Listed here are 10 crystals that contain nitrogen with their minimum direct gaps, calculated with PBE0@PBE in GPAW 26.7.0. The crystal structures had been relaxed beforehand with LDA. The mean atomic mass is not a calculated result. It follows from the formula.

```
crystal      structure  minimum direct gap (eV)  mean atomic mass (u)
Sn3N4           P6_3/m                    2.134                  58.9
YAlN2            P-6m2                    2.260                  36.0
GaIn2N3          P-3m1                    2.468                  56.9
Li2TaNbN4         C2/m                    2.779                  43.0
GaN        zinc blende                    3.869                  41.9
Ge3N4            Fd-3m                    4.204                  39.1
Ge3N4            I-43d                    4.226                  39.1
GaAlN2             R3m                    4.857                  31.2
Al5GaN6           P31m                    5.974                  24.1
Si2N2O          Cmc2_1                    7.359                  20.0
```

Crystals with a higher mean atomic mass mostly have a smaller minimum direct gap. An exception is GaN. Its mean atomic mass is higher than that of YAlN2 (41.9 u against 36.0 u), but its minimum direct gap is larger: 3.869 eV against 2.260 eV.